Crystals of space group R-3c that contain oxygen: lattice parameter a, minimum direct gap and formation energy

Below are lattice parameter a, minimum direct gap and formation energy for 6 crystals of space group R-3c that contain oxygen. The values were computed with LDA, using SIESTA. Mean atomic mass is fixed by the formula and is not a calculated quantity.

```
crystal,a (Å),minimum direct gap (eV),formation energy (eV/atom),mean atomic mass (u)
TaAgO3,5.43,1.771,-2.381,67.4
LiTaO3,5.14,3.302,-3.139,47.2
AlInO3,5.14,2.246,-2.676,38.0
ZnGeO3,5.13,1.378,-1.775,37.2
YScO3,5.57,3.708,-3.944,36.4
ZnCO3,4.62,4.794,-1.873,25.1
```

The table shows a tendency toward a lower formation energy in crystals with a larger lattice parameter a. One exception: TaAgO3, with lattice parameter a 5.43 Å, has a formation energy of -2.381 eV/atom, while LiTaO3, with lattice parameter a 5.14 Å, has -3.139 eV/atom. So TaAgO3 has the larger lattice parameter a but its formation energy is higher.